Here 8 crystals of four elements are listed with band gaps. These values were calculated in GPAW with HSE06@PBE. The crystal structures had been relaxed beforehand with PBEsol. The column of mean atomic mass needs no calculation. The formula fixes it.

| crystal | structure | band gap (eV) | mean atomic mass (u) |
|---|---|---|---|
| Ba2TaBiO6 | C2/m | 3.60 | 76.06 |
| K2NbSbO6 | Fm-3m | 4.26 | 38.89 |
| MgGaInO4 | Imma | 3.78 | 38.98 |
| CaLiAlF6 | P-31c | 10.16 | 20.89 |
| Cd2SiGeO6 | R3 | 3.67 | 42.15 |
| Nb2ZnCdSe7 | C2 | 1.13 | 83.31 |
| BaSrIN | R3m | 2.55 | 91.46 |
| Ta2AlRhO8 | Imm2 | 2.81 | 51.65 |

A larger band gap mostly goes with a lower mean atomic mass. This is a tendency, not a strict rule. The tendency fails for Ba2TaBiO6 and Ta2AlRhO8. The band gap is 3.60 eV for Ba2TaBiO6 and 2.81 eV for Ta2AlRhO8. The mean atomic mass is 76.06 u for Ba2TaBiO6 and 51.65 u for Ta2AlRhO8, so that of Ba2TaBiO6 is higher.